### Films with (100) faces that contain oxygen: surface energy and ionisation energy

Here are calculated values for 9 films with (100) faces that contain oxygen, covering surface energy and ionisation energy, obtained with r2SCAN+D3(BJ)-ATM using the unnamed code.

```json
[
  {"crystal": "ZnAlNO(100)", "crystal structure": "Pca2_1", "film": "5.5 Å", "surface energy (J/m²)": 1.643, "ionisation energy (eV)": 5.628},
  {"crystal": "ScHfTaO6(100)", "crystal structure": "P4_2nm", "film": "7.2 Å", "surface energy (J/m²)": 1.529, "ionisation energy (eV)": 7.939},
  {"crystal": "BaZrO3(100)", "crystal structure": "I4/mcm", "film": "6.0 Å", "surface energy (J/m²)": 1.258, "ionisation energy (eV)": 4.950},
  {"crystal": "Sr2ZrTiO6(100)", "crystal structure": "I4/m", "film": "5.6 Å", "surface energy (J/m²)": 1.238, "ionisation energy (eV)": 5.654},
  {"crystal": "ZrSO(100)", "crystal structure": "P4/nmm", "film": "10.7 Å", "surface energy (J/m²)": 1.165, "ionisation energy (eV)": 6.156},
  {"crystal": "Li2MgZrO4(100)", "crystal structure": "I-4m2", "film": "4.2 Å", "surface energy (J/m²)": 1.079, "ionisation energy (eV)": 5.521},
  {"crystal": "Ba2ZrO4(100)", "crystal structure": "I4/mmm", "film": "4.2 Å", "surface energy (J/m²)": 0.902, "ionisation energy (eV)": 3.973},
  {"crystal": "Al2O3(100)", "crystal structure": "C2/m", "film": "5.8 Å", "surface energy (J/m²)": 0.897, "ionisation energy (eV)": 7.319},
  {"crystal": "CaSO4(100)", "crystal structure": "Cmcm", "film": "10.5 Å", "surface energy (J/m²)": 0.447, "ionisation energy (eV)": 7.759}
]
```

There is no obvious connection between the surface energy and the ionisation energy across these crystals.